Progress table: net spin moments per atom of crystals that contain fluorine

The table below lists the net spin moments per atom I have calculated so far for 10 crystals that contain fluorine, using HSE06 in VASP 6.6.1. The starting point was a set of structures relaxed earlier with PBEsol. Mean atomic masses follow from the formulas alone. They are not output of the calculations.

| crystal | net moment per atom (μB) | mean atomic mass (u) |
|---|---|---|
| MgCoF4 (Cmmm) | 0.500 | 26.5 |
| NaFeF3 (Cmcm) | 0.800 | 27.2 |
| MnFeF6 (R-3) | 1.125 | 28.1 |
| MgMoF6 (R-3) | 0.250 | 29.3 |
| RbKCrF6 (F-43m) | 0.222 | 32.3 |
| Rb2CrF6 (Fm-3m) | 0.222 | 37.4 |
| CdCoF4 (Cmmm) | 0.500 | 41.2 |
| Cs2NaNiF6 (Fm-3m) | 0.100 | 46.1 |
| Cs2NaCoF6 (Fm-3m) | 0.400 | 46.2 |
| MnPbAsF (P4/nmm) | 0.000 | 89.0 |

- MnFeF6 comes out with the largest net spin moment per atom in the table, 1.125 μB, while the smallest net spin moment per atom, 0.000 μB, belongs to MnPbAsF.
- I see a general tendency for a larger net spin moment per atom to go with a lower mean atomic mass.
- The trend fails for CdCoF4 and MgMoF6. CdCoF4 leads in net spin moment per atom, 0.500 μB to 0.250 μB, and yet its mean atomic mass of 41.2 u is higher than the 29.3 u of MgMoF6.

These results do not establish that all of the crystals can be made. Some of them exist so far only on paper.